## Calculated maximum shift of a host atom, outward shift of the neighbours and maximum gap near the Fermi level for point defects in crystals that contain gallium

This table records the maximum shift of a host atom, outward shift of the neighbours and maximum gap near the Fermi level obtained for 14 point defects in crystals that contain gallium. All values were calculated with r2SCAN in VASP 6.6.1.

```
crystal      crystal structure                                               defect  max. shift of a host atom (Å)  mean outward shift of neighbours (Å)  max. gap near the Fermi level (eV)
Al2GaIn3As6               P3m1           Al vacancy (site 2 of 2), cell of 35 atoms                           2.13                                -0.569                                0.40
Ga5As4P                     Cm           As vacancy (site 4 of 4), cell of 29 atoms                           0.60                                -0.204                                0.62
AlGaIn2As4                 R3m    Al-on-In antisite (site 1 of 2), cell of 32 atoms                           0.14                                -0.129                                0.50
Al3Ga2Sb5                 Imm2   Al-on-Sb antisite (next to 4 Al), cell of 30 atoms                           0.12                                -0.095                                0.85
Ga4InN5                    I-4  N vacancy (next to 3 Ga and 1 In), cell of 29 atoms                           0.31                                -0.039                                2.18
Ga3In2N5                   R3m            N vacancy (site 2 of 5), cell of 29 atoms                           0.29                                -0.024                                0.91
Ga3AsP2                     Cm    Ga-on-As antisite (site 2 of 2), cell of 36 atoms                           0.10                                 0.006                                0.81
GaAlN2                    R-3m                          N vacancy, cell of 51 atoms                           0.10                                 0.024                                2.53
Ga2In2AsP3                 R3m    As-on-P antisite (next to 4 Ga), cell of 32 atoms                           0.06                                 0.053                                0.66
AlGaAsP                   Pmm2                   Al-on-P antisite, cell of 32 atoms                           0.21                                 0.119                                0.62
Al5GaN6                   P3m1           Al vacancy (site 1 of 5), cell of 47 atoms                           0.24                                 0.209                                1.93
LaGaO3                    R-3c                  La-on-Ga antisite, cell of 30 atoms                           0.66                                 0.229                                4.25
Al5GaAs6                  Pmm2           Al vacancy (site 2 of 3), cell of 23 atoms                           0.74                                 0.260                                1.56
Al2GaInN4                  I-4                         Ga vacancy, cell of 39 atoms                           0.27                                 0.273                                1.29
```

At 2.13 Å, the Al vacancy in Al2GaIn3As6 showed the largest maximum shift of a host atom of the table. The As-on-P antisite in Ga2In2AsP3 showed the smallest maximum shift of a host atom, at 0.06 Å. Comparing maximum gap near the Fermi level with maximum shift of a host atom for these crystals gave no clear tendency in either direction.